Crystals of space group R3m: volume per atom, density and minimum optical phonon frequency

This table gives calculated values of the volume per atom, density and minimum optical phonon frequency for 8 crystals of space group R3m, obtained with MACE-MPA-0 in MACE 0.3.16. The mean atomic masses are determined by the formulas, not by the calculations.

| crystal | volume per atom (Å³) | density (g/cm³) | min. optical phonon at Γ (cm⁻¹) | mean atomic mass (u) |
|---|---|---|---|---|
| TaCuRh3W | 14.8 | 13.8 | −91 | 123 |
| Sc2Hf3C4O | 12.5 | 9.1 | 68 | 69 |
| CoNi2Cu | 11.2 | 8.9 | 92 | 60 |
| CdO | 17.1 | 6.3 | 34 | 64 |
| InBN2 | 10.7 | 6.0 | 180 | 38 |
| LaScCO | 15.3 | 5.8 | 128 | 53 |
| MgHgSe2 | 29.0 | 5.5 | 37 | 96 |
| MgCo4O5 | 12.3 | 4.6 | 62 | 34 |

As a rule, a higher mean atomic mass goes with a lower minimum optical phonon frequency, though not in every case. CoNi2Cu and MgCo4O5 run against this tendency. Although the mean atomic mass of CoNi2Cu is higher, 60 u as against 34 u, its minimum optical phonon frequency (92 cm⁻¹) is higher than that of MgCo4O5 (62 cm⁻¹). The minimum optical phonon frequency is highest for InBN2 (180 cm⁻¹) and lowest for TaCuRh3W (−91 cm⁻¹).

Frequencies listed as negative are imaginary. Their presence means that the structure, as given, is not stable.